Table of minimum optical phonon frequency, maximum zone-centre phonon frequency without LO shift, lattice parameter a and density, calculated with PET-OMAD-S in UPET 0.3.1, covering 8 crystals of space group I4mm that contain nitrogen.

```
crystal	min. optical phonon at Γ (cm⁻¹)	max. phonon at Γ, no LO shift (cm⁻¹)	a (Å)	density (g/cm³)
ZrTiMoN3	71.1	594	3.09	7.37
Ti2NbCN2	178.2	692	3.03	6.36
Zr2VCN2	98.0	670	3.17	6.82
Sc4GaIn2N7	-99.2	691	3.19	6.02
Zr3Hf3SiN7	-371.4	655	3.16	9.89
YScAlN3	-202.0	751	3.23	4.83
ZrHf2C2N	125.7	615	3.25	11.12
Sc3GaInN5	-47.8	700	3.16	5.78
```

On the whole, crystals with a higher density have a lower maximum zone-centre phonon frequency without LO shift, though not without exception. Compare Ti2NbCN2 with Sc4GaIn2N7: Ti2NbCN2 has the higher density (6.36 g/cm³ against 6.02 g/cm³) but the higher maximum zone-centre phonon frequency without LO shift (692 cm⁻¹ against 691 cm⁻¹).

Averaged over the 4 crystals that contain zirconium, the density is 8.80 g/cm³. The remaining crystals average 5.75 g/cm³. Range of density: from 4.83 g/cm³ for YScAlN3 up to 11.12 g/cm³ for ZrHf2C2N. Frequencies listed as negative are imaginary. Where they occur, the structure is not stable in this form.